### A comparison of formation energy and net spin moment per atom in crystals that contain hafnium

This table reports calculated formation energy and net spin moment per atom for 8 crystals that contain hafnium. All values come from PBEsol calculations performed in GPAW.

| crystal | structure | formation energy (eV/atom) | net moment per atom (μB) |
|---|---|---|---|
| ZrHf2TiVN5 | Imm2 | -1.709 | 0.1 |
| Hf2NbVO8 | Pmm2 | -2.938 | 0.2 |
| HfVSe4 | Pc | -0.830 | 0.2 |
| ZrHfVS6 | P3m1 | -1.080 | 0.2 |
| HfVS4 | R-3m | -0.926 | 0.3 |
| HfTiNb4Mn2P4 | Pm | -0.897 | 0.3 |
| HfNb2MnP2 | Pmn2_1 | -0.818 | 0.3 |
| HfCo3 | Cu3Au type | -0.224 | 0.7 |

On the whole, a larger net spin moment per atom is accompanied by a higher formation energy. HfVS4 and HfVSe4 go against this tendency. HfVS4 has the larger net spin moment per atom of the two (0.3 μB against 0.2 μB). Yet its formation energy is lower: -0.926 eV/atom against -0.830 eV/atom. Of the crystals in the table, 5 contain vanadium. Their formation energy averages -1.497 eV/atom, against -0.646 eV/atom for the others. The formation energy ranges from -2.938 eV/atom for Hf2NbVO8 to -0.224 eV/atom for HfCo3.